Substitution energy and change in volume per atom of point defects in crystals that contain oxygen

For this table we took 14 point defects in crystals that contain oxygen and ran PBEsol calculations in VASP 6.6.1 to get their substitution energy and change in volume per atom.

| crystal | crystal structure | defect | substitution energy (eV) | change in volume (%) |
|---|---|---|---|---|
| WSnO4 | P2_13 | Ga-doped, cell of 24 atoms | 1.146 | −1.43 |
| Li3ClO | Pm-3m | F-doped, cell of 40 atoms | 1.894 | 3.32 |
| KBrO3 | R3m | Na-doped, cell of 35 atoms | 0.561 | −0.77 |
| MgCr2O4 | I4_1/amd | Cd-doped, cell of 28 atoms | 3.131 | 3.17 |
| Na3ClO | Pm-3m | S-doped, cell of 40 atoms | 2.487 | −0.23 |
| BaTi2PbO6 | I4mm | Zr-doped, cell of 30 atoms | −0.697 | 2.24 |
| Al4CO4 | Cmc2_1 | N-doped, cell of 36 atoms | 5.030 | 0.54 |
| ZnGeO3 | R3c | Ga-doped, cell of 40 atoms | 0.133 | 1.89 |
| Ba3Hf2SnO9 | P4/mmm | Y-doped, cell of 30 atoms | 0.813 | 0.69 |
| Al2GaInO6 | P-3m1 | Cd-doped, cell of 40 atoms | 7.505 | 3.33 |
| SnSO | P2_13 | Zr-doped, cell of 24 atoms | −5.002 | −0.10 |
| Al4Bi2O9 | Pbam | Cd-doped, cell of 30 atoms | 2.657 | −0.85 |
| LuAgO2 | R-3m | Na-doped, cell of 28 atoms | −1.816 | 0.40 |
| PtIrO4 | Cmmm | F-doped, cell of 24 atoms | 0.329 | 1.29 |

Put side by side, substitution energy and change in volume per atom showed no clear relation for these crystals. Of all the crystals, Cd-doped Al2GaInO6 had the highest substitution energy, 7.505 eV, and Zr-doped SnSO had the lowest substitution energy, −5.002 eV. We grouped together the 3 crystals that contain aluminium. Their substitution energy averaged 5.064 eV, while the other crystals averaged 0.271 eV. The defects were neutral, and their energies were for atoms exchanged with the pure elements.